# Table of Fermi velocity and volume per atom for crystals of three elements

We ran r2SCAN calculations in the unnamed code for 9 crystals of three elements. The table shows the resulting Fermi velocity and volume per atom.

| crystal | mean Fermi velocity (×10⁵ m/s) | volume per atom (Å³) |
|---|---|---|
| TiNbB (P3m1) | 2.8 | 14.5 |
| LaZn2Re (P4/mmm) | 3.3 | 18.7 |
| TaWAs2 (Pmm2) | 4.4 | 16.7 |
| TiWSi2 (P-6m2) | 4.6 | 14.8 |
| TiTaSi2 (Cmmm) | 4.8 | 15.1 |
| NbVMo2 (F-43m) | 6.2 | 15.5 |
| LiMgBi (half-Heusler) | 6.3 | 22.9 |
| GaInTe2 (P4/mmm) | 8.4 | 28.0 |
| Ag2AuSb (P-3m1) | 10.3 | 20.0 |

A larger volume per atom mostly goes with a higher Fermi velocity here. An example against the trend: LaZn2Re has a volume per atom of 18.7 Å³, TiTaSi2 one of 15.1 Å³. The Fermi velocity of LaZn2Re is 3.3 ×10⁵ m/s, which is lower than 4.8 ×10⁵ m/s for TiTaSi2.